Calculated density of states near the Fermi level, maximum atomic spin moment and change in volume per atom of point defects in crystals that contain aluminium

This table covers 6 point defects in crystals that contain aluminium. Their density of states near the Fermi level, maximum atomic spin moment and change in volume per atom were obtained from calculations with PBEsol in VASP.

| crystal | crystal structure | defect | DOS within 0.4 eV of the Fermi level (states/eV per atom) | max. spin moment of an atom (μB) | change in volume (%) |
|---|---|---|---|---|---|
| AlCo | P-3m1 | 8.33% Sn | 0.87 | 1.77 | 3.0 |
| Al2CoNi | P2/m | Pd-doped, cell of 32 atoms | 0.73 | 0.62 | 1.3 |
| Al2CoAg | P4/mmm | 12.5% Ge, −2.4% biaxial strain in the (001) plane | 0.42 | 0.47 | 1.2 |
| Al4CoCu2Ir | P4mm | 6.25% Ge | 0.35 | 0.46 | 0.4 |
| TaNbAl6 | C2/m | Fe-doped, cell of 24 atoms | 0.33 | 2.71 | -0.5 |
| MnAlIn | Fmmm | 12.5% Ge | 0.63 | 1.74 | -0.6 |

The change in volume per atom ranges from -0.6 % for MnAlIn with 12.5% Ge to 3.0 % for AlCo with 8.33% Sn. Where the change in volume per atom is larger, the density of states near the Fermi level is usually higher too. Al4CoCu2Ir with 6.25% Ge has a larger change in volume per atom than MnAlIn with 12.5% Ge (0.4 % against -0.6 %), yet its density of states near the Fermi level is lower, at 0.35 states/eV per atom against 0.63 states/eV per atom.